### Crystals of space group P-3m1, calculated elastic constant C33, bulk modulus, Debye temperature and formation energy

This entry records elastic constant C33, bulk modulus, Debye temperature and formation energy for 8 crystals of space group P-3m1. None of the values are measured: each comes from a PET-OMat-S calculation in UPET 0.3.1.

\begin{tabular}{lrrrr}
\hline
crystal & C33 (GPa) & bulk modulus (GPa) & elastic Debye temperature (K) & formation energy (eV/atom) \\
\hline
W3Mo5N8 & 725.4 & 361 & 641.07 & -0.42 \\
Zr2VN3 & 380.4 & 236 & 634.26 & -1.50 \\
NbMnP2 & 349.8 & 139 & 525.94 & -0.72 \\
Zr2BC & 303.3 & 186 & 590.46 & -0.59 \\
Hf8Al4CN3 & 245.1 & 146 & 396.45 & -1.01 \\
Ni2RuSi6 & 233.2 & 152 & 347.38 & -0.35 \\
In4CoCu7 & 172.8 & 106 & 188.33 & 0.09 \\
NiPdSn2 & 162.8 & 107 & 251.41 & -0.38 \\
\hline
\end{tabular}

There is a general tendency in the table for a higher bulk modulus to go with a higher Debye temperature, although it does not hold for every pair. Compare Ni2RuSi6 and NbMnP2. Although Ni2RuSi6 has the higher bulk modulus (152 GPa, with 139 GPa for NbMnP2), its Debye temperature is lower, at 347.38 K against 525.94 K. Of the crystals listed, 3 contain nitrogen. Their mean bulk modulus is 248 GPa, whilst the others come to 138 GPa.